Lattice parameter a and minimum direct gap for crystals of space group Imm2 that contain arsenic

For 7 crystals of space group Imm2 that contain arsenic, the table lists lattice parameter a and minimum direct gap as calculated at the revPBE+D3(BJ) level in CP2K 2026.2. Unlike the other columns, the mean atomic mass is fixed by the formula.

| crystal | a (Å) | mean atomic mass (u) | minimum direct gap (eV) |
|---|---|---|---|
| Al3As2P | 3.9274 | 43.63 | 1.68 |
| B3SbAs2 | 3.4582 | 50.67 | 1.43 |
| Al3Ga2As3P2 | 3.9226 | 50.71 | 1.47 |
| Al3In2As3P2 | 4.0380 | 59.73 | 1.43 |
| AlGa2As3 | 3.9966 | 65.20 | 1.09 |
| Al3B2As3P2 | 3.6084 | 38.93 | 0.38 |
| Al2GaAs2P | 3.9295 | 50.75 | 1.90 |

Of all entries, Al3In2As3P2 shows the largest lattice parameter a (4.0380 Å) and B3SbAs2 the smallest (3.4582 Å). On the whole, the mean atomic mass rises with the lattice parameter a, though not for every pair.

The tendency does not hold for Al3As2P and B3SbAs2. Although Al3As2P has the larger lattice parameter a, 3.9274 Å compared with 3.4582 Å, its mean atomic mass of 43.63 u is lower than the 50.67 u of B3SbAs2. The 3 crystals that contain gallium have a mean lattice parameter a of 3.9496 Å, against 3.7580 Å for the others.